Listed below are the density, Fermi velocity and density of states near the Fermi level of 20 crystals of two elements, each computed at the PW91 level with SIESTA.

| crystal | structure | density (g/cm³) | mean Fermi velocity (×10⁵ m/s) | DOS within 0.2 eV of the Fermi level (states/eV per atom) |
|---|---|---|---|---|
| NiPt | CsCl type | 15.77 | 3.162 | 1.72 |
| NaCd | Pmmn | 4.42 | 8.928 | 0.43 |
| InPd | CsCl type | 10.04 | 9.309 | 0.39 |
| FePd | R-3m | 9.69 | 3.678 | 0.93 |
| CuPt | CsCl type | 15.56 | 3.152 | 1.01 |
| WMo2 | Fmmm | 13.00 | 7.113 | 0.59 |
| WP | WC type | 12.03 | 6.579 | 0.40 |
| CuO | P4_2/mmc | 5.89 | 2.978 | 0.55 |
| MnFe3 | Pmm2 | 8.98 | 2.969 | 1.15 |
| CaIn | CsCl type | 4.40 | 8.916 | 0.49 |
| InTe2 | P-3m1 | 6.50 | 7.138 | 0.60 |
| CuRu2 | CdI2 type | 10.85 | 3.899 | 1.17 |
| AlAg | NiAs type | 6.50 | 8.660 | 0.34 |
| LuAl3 | Cu3Au type | 5.79 | 7.423 | 0.33 |
| Nb2Cu | P4/mmm | 7.60 | 4.255 | 0.74 |
| ZnPd | P4/mmm | 9.97 | 11.241 | 0.21 |
| MnNi3 | Cu3Au type | 8.47 | 2.872 | 0.92 |
| LaO | rock salt | 7.43 | 7.032 | 0.51 |
| PdSi | NiAs type | 6.95 | 8.947 | 0.35 |
| NiSi | Pmmn | 6.15 | 5.726 | 0.29 |

In most cases, a higher Fermi velocity was accompanied by a lower density of states near the Fermi level. Compared with NiSi, CaIn had a higher Fermi velocity (8.916 ×10⁵ m/s against 5.726 ×10⁵ m/s) but a higher density of states near the Fermi level (0.49 states/eV per atom against 0.29 states/eV per atom), contrary to the trend. With 1.72 states/eV per atom, NiPt showed the highest density of states near the Fermi level of all entries. At the other end, the density of states near the Fermi level of ZnPd was 0.21 states/eV per atom.